Survey of density, density of states near the Fermi level, mean nearest-neighbour distance and formation energy in crystals of space group Cmmm

This table collects the density, density of states near the Fermi level, mean nearest-neighbour distance and formation energy of 15 crystals of space group Cmmm. The values come from PBEsol calculations carried out in GPAW.

| crystal | density (g/cm³) | DOS within 0.2 eV of the Fermi level (states/eV per atom) | mean nearest-neighbour distance (Å) | formation energy (eV/atom) |
|---|---|---|---|---|
| TaRuO4 | 8.65 | 0.654 | 1.997 | -1.940 |
| ZrHf2NbN4 | 11.02 | 0.360 | 2.236 | -1.743 |
| Hf2AlB2 | 10.35 | 0.272 | 2.209 | -0.741 |
| Hf3TiB4 | 9.83 | 0.540 | 2.332 | -0.375 |
| Ta2Se5 | 6.51 | 0.582 | 2.491 | -0.362 |
| Zr4Cu4HgGe | 8.87 | 0.777 | 2.605 | -0.308 |
| TaAlCo | 10.56 | 0.790 | 2.654 | -0.206 |
| MoPbS4 | 5.29 | 0.454 | 2.416 | -0.192 |
| Al7Ru | 3.99 | 0.468 | 2.730 | -0.170 |
| FeIr2Sn3 | 11.71 | 0.853 | 2.674 | -0.123 |
| Mn2NiPt | 11.33 | 0.646 | 2.606 | -0.039 |
| Fe7Co | 8.49 | 0.936 | 2.421 | 0.006 |
| Mn3Zn4Cu | 8.04 | 0.662 | 2.563 | 0.067 |
| Co3Pd | 10.06 | 1.178 | 2.543 | 0.100 |
| AlGe | 4.74 | 0.438 | 2.823 | 0.146 |

Where the mean nearest-neighbour distance is larger, the formation energy is mostly higher too. Compare TaAlCo and Fe7Co. The mean nearest-neighbour distance is larger for TaAlCo (2.654 Å) than for Fe7Co (2.421 Å), while the formation energy is lower for TaAlCo (-0.206 eV/atom) than for Fe7Co (0.006 eV/atom).